## Crystals that contain antimony: densities of states near the Fermi level

The densities of states near the Fermi level of 13 crystals that contain antimony were calculated with FLEUR MaX-R8.1 at the WC level and are collected in the table. The geometries used here come from an earlier relaxation with PBEsol. The mean atomic mass follows from the formula alone and needs no calculation.

```json
[
  {"crystal": "Hg4Sb", "structure": "R-3m", "mean atomic mass (u)": 184.8, "DOS within 0.2 eV of the Fermi level (states/eV per atom)": 0.37},
  {"crystal": "La2BiSb", "structure": "R-3m", "mean atomic mass (u)": 152.1, "DOS within 0.2 eV of the Fermi level (states/eV per atom)": 0.16},
  {"crystal": "AlInAu2Sb4", "structure": "P222", "mean atomic mass (u)": 127.8, "DOS within 0.2 eV of the Fermi level (states/eV per atom)": 0.51},
  {"crystal": "PdSnSb2", "structure": "R3m", "mean atomic mass (u)": 117.2, "DOS within 0.2 eV of the Fermi level (states/eV per atom)": 0.40},
  {"crystal": "Ag2Sb", "structure": "P4/nmm", "mean atomic mass (u)": 112.5, "DOS within 0.2 eV of the Fermi level (states/eV per atom)": 0.36},
  {"crystal": "YSb", "structure": "rock salt", "mean atomic mass (u)": 105.3, "DOS within 0.2 eV of the Fermi level (states/eV per atom)": 0.15},
  {"crystal": "CoSb2", "structure": "Pnnm", "mean atomic mass (u)": 100.8, "DOS within 0.2 eV of the Fermi level (states/eV per atom)": 0.31},
  {"crystal": "NaAg4Sb2", "structure": "R-3m", "mean atomic mass (u)": 99.7, "DOS within 0.2 eV of the Fermi level (states/eV per atom)": 0.29},
  {"crystal": "NaAg2Sb", "structure": "Heusler", "mean atomic mass (u)": 90.1, "DOS within 0.2 eV of the Fermi level (states/eV per atom)": 0.14},
  {"crystal": "Li2AuSb", "structure": "F-43m", "mean atomic mass (u)": 83.2, "DOS within 0.2 eV of the Fermi level (states/eV per atom)": 0.08},
  {"crystal": "AlSb", "structure": "Cm", "mean atomic mass (u)": 74.4, "DOS within 0.2 eV of the Fermi level (states/eV per atom)": 0.48},
  {"crystal": "TiNi2Sb", "structure": "P6_3/mmc", "mean atomic mass (u)": 71.8, "DOS within 0.2 eV of the Fermi level (states/eV per atom)": 0.73},
  {"crystal": "Li6SbN", "structure": "P-6m2", "mean atomic mass (u)": 22.2, "DOS within 0.2 eV of the Fermi level (states/eV per atom)": 0.03}
]
```

The highest density of states near the Fermi level belongs to TiNi2Sb (0.73 states/eV per atom), the lowest density of states near the Fermi level to Li6SbN (0.03 states/eV per atom). The values give no clear sign that density of states near the Fermi level and mean atomic mass are connected in this set.